### Minimum optical phonon frequency and shear modulus of crystals of three elements

In the table, 13 crystals of three elements are given with their minimum optical phonon frequency and shear modulus, which were obtained from PET-OMat-S calculations in UPET.

| crystal | structure | min. optical phonon at Γ (cm⁻¹) | shear modulus (GPa) |
|---|---|---|---|
| ScCo3P2 | P6/mmm | 109.3 | 87.5 |
| MgCd4Te5 | I-4m2 | 28.7 | 12.8 |
| ZnPtSn8 | C222 | 40.0 | 14.9 |
| GaW4S8 | F-43m | 97.2 | 40.2 |
| FeNi2Pt3 | Pmmm | 38.1 | 83.0 |
| MnCo6Ni5 | P3m1 | 37.9 | 91.6 |
| Al3Cu2Ru5 | P2/m | 89.8 | 82.2 |
| NbBiO4 | Cmmm | -205.7 | 60.6 |
| AlGa5N6 | Pm | 122.5 | 109.1 |
| VCo6Ge6 | P6/mmm | -97.5 | 94.0 |
| TiNbN2 | P2/m | -85.9 | 119.3 |
| Fe3Ni2Pt | P3m1 | 108.1 | 43.4 |
| ZrVN2 | R-3m | 155.9 | 124.3 |

Of all crystals in the table, NbBiO4 has the lowest minimum optical phonon frequency (-205.7 cm⁻¹) and ZrVN2 the highest (155.9 cm⁻¹). In this table, shear modulus and minimum optical phonon frequency do not appear to be related in any clear way. Where a phonon frequency in the table is shown with a minus sign, an imaginary frequency is meant, and the structure is not stable in this form.